# Point defects in crystals that contain aluminium: calculated outward shift of the neighbours and maximum shift of a host atom

In what follows, 8 point defects in crystals that contain aluminium are compared by their outward shift of the neighbours and maximum shift of a host atom, all calculated with PBE in VASP.

| crystal | crystal structure | defect | mean outward shift of neighbours (Å) | max. shift of a host atom (Å) |
|---|---|---|---|---|
| Sc3AlIn2N6 | P4mm | Sc vacancy (site 2 of 3), cell of 47 atoms | 0.157 | 0.3 |
| AlGaIn2Sb4 | R3m | In-on-Sb antisite (next to 1 Ga and 3 In), cell of 32 atoms | −0.002 | 0.1 |
| AlGa2InO6 | Cm | Al-on-Ga antisite (site 2 of 2), cell of 30 atoms | −0.072 | 0.1 |
| AlIn2P3 | P3m1 | P vacancy (next to 3 Al and 1 In), cell of 23 atoms | −0.085 | 0.7 |
| BaSrAl8 | C2/m | Al vacancy (site 3 of 3), cell of 29 atoms | −0.120 | 0.2 |
| AlGa4InP6 | P3m1 | Ga vacancy (site 1 of 4), cell of 35 atoms | −0.159 | 0.5 |
| Al3Ga2SbAs4 | R3m | As vacancy (site 1 of 4), cell of 29 atoms | −0.299 | 0.4 |
| Al5SbAs3P | R3m | As vacancy (site 1 of 3), cell of 29 atoms | −0.434 | 1.2 |

Splitting the table, the 3 crystals that contain phosphorus average 0.8 Å in maximum shift of a host atom, and the rest 0.2 Å. A larger outward shift of the neighbours is, for the most part, accompanied by a smaller maximum shift of a host atom. Against this tendency, the Sc vacancy in Sc3AlIn2N6 has a larger outward shift of the neighbours than the Al-on-Ga antisite in AlGa2InO6 (0.157 Å against −0.072 Å) but a larger maximum shift of a host atom (0.3 Å against 0.1 Å).